A table of net spin moments per atom for crystals that contain tantalum

For 14 crystals that contain tantalum, the net spin moments per atom given below were calculated with LDA in Quantum ESPRESSO. The calculations rest on structures relaxed earlier with PBEsol. The mean atomic mass is independent of the calculations, being determined by the formula.

```json
[
  {"crystal": "TaCo7", "structure": "P4/mmm", "net moment per atom (μB)": 1.09, "mean atomic mass (u)": 74.2},
  {"crystal": "Ta2NbCr3C6", "structure": "Pmmm", "net moment per atom (μB)": 0.44, "mean atomic mass (u)": 56.9},
  {"crystal": "TaMnH", "structure": "Amm2", "net moment per atom (μB)": 0.43, "mean atomic mass (u)": 79.0},
  {"crystal": "Ba2TaFeO6", "structure": "P4/mmm", "net moment per atom (μB)": 0.39, "mean atomic mass (u)": 60.7},
  {"crystal": "TaV3O8", "structure": "Amm2", "net moment per atom (μB)": 0.32, "mean atomic mass (u)": 38.5},
  {"crystal": "TiTaCrN3", "structure": "P-3m1", "net moment per atom (μB)": 0.32, "mean atomic mass (u)": 53.8},
  {"crystal": "TaCrN2", "structure": "P-6", "net moment per atom (μB)": 0.25, "mean atomic mass (u)": 65.2},
  {"crystal": "Ta2CrN3", "structure": "P-62m", "net moment per atom (μB)": 0.24, "mean atomic mass (u)": 76.0},
  {"crystal": "Li2TaOsO6", "structure": "R3", "net moment per atom (μB)": 0.14, "mean atomic mass (u)": 48.1},
  {"crystal": "TiTaCo2", "structure": "P4/mmm", "net moment per atom (μB)": 0.00, "mean atomic mass (u)": 86.7},
  {"crystal": "TiTa2CN2", "structure": "P-6m2", "net moment per atom (μB)": 0.00, "mean atomic mass (u)": 75.0},
  {"crystal": "Ta4CrC5", "structure": "R-3m", "net moment per atom (μB)": 0.00, "mean atomic mass (u)": 83.6},
  {"crystal": "Ti2TaNbO8", "structure": "C2/m", "net moment per atom (μB)": 0.00, "mean atomic mass (u)": 41.5},
  {"crystal": "Ti2Ta3N5", "structure": "P-6m2", "net moment per atom (μB)": 0.00, "mean atomic mass (u)": 70.9}
]
```

TaCo7 and TiTa2CN2 are almost alike in mean atomic mass, at 74.2 u and 75.0 u, while their values of net spin moment per atom, 1.09 μB and 0.00 μB, are well apart. Across the table, the net spin moment per atom varies without evident dependence on the mean atomic mass. Of the crystals listed, 5 contain titanium. Their net spin moment per atom averages 0.06 μB, that of the others 0.37 μB.